**Table of degree of spin polarisation near the Fermi level, density of states near the Fermi level and maximum atomic spin moment for crystals of three elements**

Calculations with MS2 in VASP were carried out for 8 crystals of three elements, and the resulting degree of spin polarisation near the Fermi level, density of states near the Fermi level and maximum atomic spin moment are tabulated below. Relaxation of the crystal structures had been carried out with PBE in advance. Values of the mean atomic mass derive from the formula rather than from the calculations.

| crystal | mean atomic mass (u) | degree of spin polarisation (%) | DOS within 0.2 eV of the Fermi level (states/eV per atom) | max. spin moment of an atom (μB) |
|---|---|---|---|---|
| MnCoB2 (Pmn2_1) | 34 | 42.0 | 0.4 | 1.9 |
| Mn3FeP4 (Pm) | 43 | 44.7 | 0.4 | 1.8 |
| VHI (P6_3/mmc) | 60 | 100.0 | 0.7 | 2.6 |
| CsMn2P2 (I4/mmm) | 61 | 54.8 | 0.5 | 2.1 |
| LaMn2Si2 (I4/mmm) | 61 | 36.5 | 0.6 | 2.1 |
| Hf3V2N5 (Immm) | 71 | 32.3 | 0.3 | 1.9 |
| Nb2Co3Ag (R-3m) | 78 | 12.9 | 1.0 | 1.5 |
| Mn3FeSb4 (P2/m) | 88 | 15.0 | 0.4 | 3.5 |

The mean atomic mass mostly decreases as the degree of spin polarisation near the Fermi level increases. This does not hold for VHI and MnCoB2. The degree of spin polarisation near the Fermi level of VHI is higher, 100.0 % against 42.0 %, while its mean atomic mass is higher, 60 u against 34 u. Among the crystals listed, the degree of spin polarisation near the Fermi level is highest for VHI at 100.0 % and lowest for Nb2Co3Ag at 12.9 %.